This page collects calculated substitution energy and distance to the site's neighbours for 7 bismuth-doped crystals that contain selenium. The calculations were carried out in the unnamed plane-wave code at the PBE level.

| crystal | crystal structure | defect | substitution energy (eV) | mean distance to neighbours (Å) |
|---|---|---|---|---|
| Sb4Te4SeS | P1 | Bi-doped, cell of 30 atoms | 0.5 | 3.06 |
| SnPb2Se3 | P-3m1 | Bi-doped, cell of 24 atoms | 0.6 | 3.02 |
| Pb5Se3S2 | C2/m | Bi-doped, cell of 30 atoms | 0.9 | 2.95 |
| Cd2SeS | Pm | Bi-doped, cell of 32 atoms | 2.5 | 2.85 |
| GaSe | – | Bi-doped, sheet, cell of 36 atoms | 2.3 | 2.79 |
| Zn3SeS2 | P3m1 | Bi-doped, cell of 48 atoms | 2.9 | 2.63 |
| BeCdTeSe | P3m1 | Bi-doped, cell of 36 atoms | 2.9 | 2.45 |

In general, the distance to the site's neighbours is smaller where the substitution energy is higher. This does not hold for every pair. Bi-doped Cd2SeS has a higher substitution energy than Bi-doped GaSe (2.5 eV against 2.3 eV), but a larger distance to the site's neighbours (2.85 Å against 2.79 Å).